# Minimum direct gaps in crystals that contain oxygen, calculated values

Below are 7 crystals that contain oxygen. The columns give their minimum direct gaps. These values come from revPBE+D3 calculations in SIESTA. The geometry of each crystal was first relaxed with PBE. The mean atomic mass is a property of the formula. The calculations do not produce it.

| crystal | structure | minimum direct gap (eV) | mean atomic mass (u) |
|---|---|---|---|
| Lu2O3 | P-3m1 | 3.967 | 79.6 |
| Mg2GeSnO6 | R3 | 3.171 | 33.6 |
| GeSnO4 | P2_1/c | 0.584 | 42.6 |
| MgZn3Cd3O7 | Cm | 0.520 | 47.8 |
| Si4GeSnO12 | C2 | 3.790 | 27.5 |
| GeSnO4 | Pmn2_1 | 0.642 | 42.6 |
| BaZnO2 | P3_121 | 2.542 | 58.7 |

The minimum direct gap does not follow the mean atomic mass in any clear way here. The largest minimum direct gap belongs to Lu2O3, with 3.967 eV. The smallest belongs to MgZn3Cd3O7, with 0.520 eV.